Calculations with PBE, carried out in CP2K, provide the ionisation energy, electron affinity and minimum direct gap of the 17 films with (10-10) faces listed below. All crystal structures had been relaxed with PBEsol before the present calculations were made.

\begin{tabular}{lrrrrr}
\hline
crystal & crystal structure & film & ionisation energy (eV) & electron affinity (eV) & minimum direct gap (eV) \\
\hline
Li3P(10-10) & P6\_3/mmc & 7.3 Å & 3.889 & 3.4 & 0.5 \\
HgSe(10-10) & P3\_121 & 13.5 Å & 5.574 & 4.7 & 1.0 \\
BaNaP(10-10) & P-62m & 6.8 Å & 2.598 & 2.1 & 0.6 \\
ScGa2N3(10-10) & – & 8 Å, Sc at the surface & 3.595 & 2.1 & 1.5 \\
Cd3Hg3TeSe2S3(10-10) & P31m & 12.8 Å & 5.481 & 4.7 & 0.8 \\
ScGa2InO6(10-10) & P-3m1 & 11.5 Å & 6.406 & 4.5 & 2.0 \\
GaF3(10-10) & R-3c & 5.7 Å & 9.728 & 6.0 & 3.8 \\
TiSiC2(10-10) & P6\_3mc & 14.0 Å & 4.890 & 4.4 & 0.5 \\
LiAgCl2(10-10) & R-3m & 5.4 Å & 6.076 & 3.5 & 2.6 \\
AlF3(10-10) & R-3c & 7.1 Å & 9.815 & 3.8 & 6.0 \\
BP(10-10) & wurtzite & 8.3 Å & 5.116 & 4.4 & 1.8 \\
Ge(10-10) & P6\_3/mmc & 3.5 Å, H-capped & 4.349 & 2.9 & 1.5 \\
BaSr2O3(10-10) & P-3m1 & 6.4 Å & 1.274 & 0.8 & 0.7 \\
Pb2SeS(10-10) & R-3m & 3.7 Å & 4.296 & 3.7 & 0.9 \\
Sc2GaN3(10-10) & P-3m1 & 8.1 Å & 4.208 & 3.4 & 0.9 \\
Al6SbAs3P2(10-10) & P31m & 18.1 Å & 5.244 & 3.8 & 1.6 \\
MgO(10-10) & wurtzite & 14.3 Å & 5.192 & 2.5 & 2.9 \\
\hline
\end{tabular}

At 6.0 eV, the electron affinity of GaF3(10-10) is the largest in this set. That of BaSr2O3(10-10), at 0.8 eV, is the smallest. The data indicate that electron affinity and ionisation energy tend to increase together. A larger electron affinity is mostly accompanied by a higher ionisation energy. One exception is Cd3Hg3TeSe2S3(10-10), compared with AlF3(10-10). Although the electron affinity of Cd3Hg3TeSe2S3(10-10) is larger (4.7 eV against 3.8 eV), its ionisation energy (5.481 eV) is lower than that of AlF3(10-10) (9.815 eV). Another case of this kind is found in TiSiC2(10-10) and LiAgCl2(10-10). The electron affinity of TiSiC2(10-10), 4.4 eV, is larger than that of LiAgCl2(10-10), 3.5 eV. Nevertheless, the ionisation energy of TiSiC2(10-10) (4.890 eV) is lower than that of LiAgCl2(10-10) (6.076 eV). Separating the 3 crystals that contain oxygen from the rest gives mean electron affinities of 2.6 eV and 3.8 eV, respectively.